# Calculated density, mean nearest-neighbour distance and formation energy, crystals that contain tin

This table holds density, mean nearest-neighbour distance and formation energy of 10 crystals that contain tin. None of it is measured. I calculated everything with PET-OMat-S in UPET. Unlike the other columns, the mean atomic mass needs no calculation. The formula gives it. These results say nothing about whether each crystal can actually be made, and some have never left paper.

| crystal | structure | mean atomic mass (u) | density (g/cm³) | mean nearest-neighbour distance (Å) | formation energy (eV/atom) |
|---|---|---|---|---|---|
| Mg2Cu2SnSb | Pmn2_1 | 69.4 | 5.73 | 2.687 | −0.221 |
| RbTlSn2I6 | P4/mmm | 128.9 | 4.38 | 3.372 | −0.810 |
| ZrSnTe4 | P-4m2 | 120.1 | 6.14 | 2.973 | −0.359 |
| ZnSnTe2 | R-3m | 109.8 | 6.50 | 2.987 | −0.240 |
| Si7GeSn2 | Imm2 | 50.7 | 3.59 | 2.444 | 0.104 |
| Si5Ge3Sn3C5 | R3m | 48.4 | 4.83 | 2.092 | 0.466 |
| MgSnAs2 | R3m | 73.2 | 4.23 | 2.616 | −0.258 |
| Ge13Sn3 | P3m1 | 81.3 | 5.13 | 2.536 | 0.041 |
| ZnCu2SnTe3S | P1 | 90.8 | 5.60 | 2.454 | −0.274 |
| ZrRh2Sn | Heusler | 103.9 | 9.94 | 2.825 | −0.734 |

A higher formation energy tends to go with a lower mean atomic mass, though not in every case. Compare ZnSnTe2 and ZnCu2SnTe3S. The formation energy of ZnSnTe2 is higher (−0.240 eV/atom against −0.274 eV/atom), but its mean atomic mass, 109.8 u, is higher than that of ZnCu2SnTe3S, 90.8 u. The formation energy ranges from −0.810 eV/atom for RbTlSn2I6 to 0.466 eV/atom for Si5Ge3Sn3C5. Crystals that contain germanium (3 of them) show a mean formation energy of 0.204 eV/atom. The others show −0.414 eV/atom.